Each row of the table is one of 8 point defects in crystals that contain zinc, and the columns give the change in volume per atom and distance to the site's neighbours. All values come from calculations with MACE-MPA-0+D3(BJ), run in MACE 0.3.16.

| crystal | crystal structure | defect | change in volume (%) | mean distance to neighbours (Å) |
|---|---|---|---|---|
| MgZn2CdO4 | Pm | Au-doped, cell of 32 atoms | 2.3 | 2.42 |
| Zn6TeSe3S2 | P3m1 | P-doped, cell of 36 atoms | −0.9 | 2.29 |
| MgZnSe2 | R3m | Sb-doped, cell of 28 atoms | 1.3 | 2.81 |
| Mg3Zn3Se4S2 | P-4m2 | 8.33% Fe | −0.2 | 2.39 |
| MgZn2O3 | P3m1 | La-doped, cell of 36 atoms | 4.2 | 2.31 |
| ZnCd7Se8 | P3m1 | Hg-doped, cell of 48 atoms | 0.1 | 2.67 |
| ZnIn2SnAs4 | I-42m | Au-doped, cell of 32 atoms | 0.4 | 2.52 |
| CaZn2P2 | C2/m | 12.5% Si, +1.5% biaxial strain in the (11-20) plane | 0.4 | 2.45 |

- The largest change in volume per atom in the table belongs to La-doped MgZn2O3, at 4.2 %. The smallest belongs to P-doped Zn6TeSe3S2, at −0.9 %.
- Knowing the distance to the site's neighbours of a crystal in this set does not tell you much about its change in volume per atom.
- The distance to the site's neighbours hardly separates P-doped Zn6TeSe3S2 (2.29 Å) from La-doped MgZn2O3 (2.31 Å), whereas the change in volume per atom does: −0.9 % for P-doped Zn6TeSe3S2 and 4.2 % for La-doped MgZn2O3.
- The 4 crystals that contain magnesium have a mean change in volume per atom of 1.9 %, and the others one of 0.0 %.